Crystals that contain mercury: calculated volumes per atom

The following table summarizes the volumes per atom of 18 crystals that contain mercury, as calculated with GPAW at the r2SCAN level. The mean atomic mass was obtained from the formula and not from the calculations.

| crystal | structure | volume per atom (Å³) | mean atomic mass (u) |
|---|---|---|---|
| Hg2Pb2Te3Se | Fmm2 | 39.6 | 159.67 |
| HgPb3Se4 | P-43m | 37.3 | 142.26 |
| HgPbTe2 | R-3m | 31.3 | 165.75 |
| Au2HgSiTe4 | I-42m | 31.0 | 141.63 |
| Zn3Hg3Te5Se | P3m1 | 30.8 | 126.24 |
| MgHgPb2As4 | I-4 | 29.6 | 117.37 |
| In2HgSe4 | I-4 | 29.4 | 106.59 |
| Ag2HgSnTe2S2 | Fmm2 | 29.2 | 106.80 |
| ZnBeHgTe3 | P3m1 | 28.7 | 109.63 |
| CsHg4As3 | P4/mmm | 28.6 | 145.00 |
| Hg2GeSe4 | I-4 | 27.2 | 112.81 |
| Hg3Sb2P4 | P-43m | 26.8 | 107.69 |
| CaHg2 | P6/mmm | 25.6 | 147.09 |
| Mg2Hg2SeS3 | P3m1 | 25.4 | 78.12 |
| HgS | P3_221 | 24.9 | 116.33 |
| ZnHg2S3 | P3m1 | 23.8 | 93.79 |
| Be2Hg2SeS3 | P3m1 | 20.7 | 74.29 |
| CsHgF3 | cubic perovskite | 19.5 | 78.10 |

- On the whole, crystals with a larger volume per atom are found to have a higher mean atomic mass.
- A deviation is observed for In2HgSe4 compared with CaHg2. Its volume per atom is larger (29.4 Å³ against 25.6 Å³), but its mean atomic mass (106.59 u) is lower than that of CaHg2 (147.09 u).
- For the 4 crystals that contain lead, the volume per atom averages 34.5 Å³, against 26.5 Å³ for all other entries.
- Among the crystals considered, Hg2Pb2Te3Se has the largest volume per atom, at 39.6 Å³, while the smallest volume per atom, 19.5 Å³, is obtained for CsHgF3.
- The volume per atom of HgPbTe2 and Zn3Hg3Te5Se is almost the same (31.3 Å³ and 30.8 Å³), but their mean atomic mass differs clearly (165.75 u and 126.24 u).